# Results for crystals of space group P-6m2: density of states near the Fermi level and density

This table covers 12 crystals of space group P-6m2. For each of them it gives the density of states near the Fermi level and density. The values come from rev-vdW-DF2 calculations run in VASP.

| crystal | DOS within 0.2 eV of the Fermi level (states/eV per atom) | density (g/cm³) |
|---|---|---|
| NbGaTe2Se2 | 1.1 | 6.659 |
| YTaSe4 | 1.1 | 6.581 |
| VMoP2I2 | 0.9 | 5.367 |
| NbRuSe4 | 0.8 | 6.753 |
| VTeSe | 0.7 | 6.375 |
| TaSnS4 | 0.5 | 5.681 |
| HfTeS | 0.5 | 7.394 |
| TaWO4 | 0.5 | 9.883 |
| CoBN2 | 0.4 | 3.766 |
| Al2SbCl | 0.3 | 3.286 |
| BeIn2SiC2 | 0.2 | 4.938 |
| HfZnGa2O6 | 0.1 | 6.753 |

NbGaTe2Se2 and HfZnGa2O6 are close in density, with 6.659 g/cm³ and 6.753 g/cm³. They are far apart in density of states near the Fermi level, with 1.1 states/eV per atom and 0.1 states/eV per atom. No clear tendency links the density to the density of states near the Fermi level here. Split the table into the 4 crystals that contain selenium and the others. The mean density of states near the Fermi level is 0.9 states/eV per atom in the first group. It is 0.4 states/eV per atom in the second.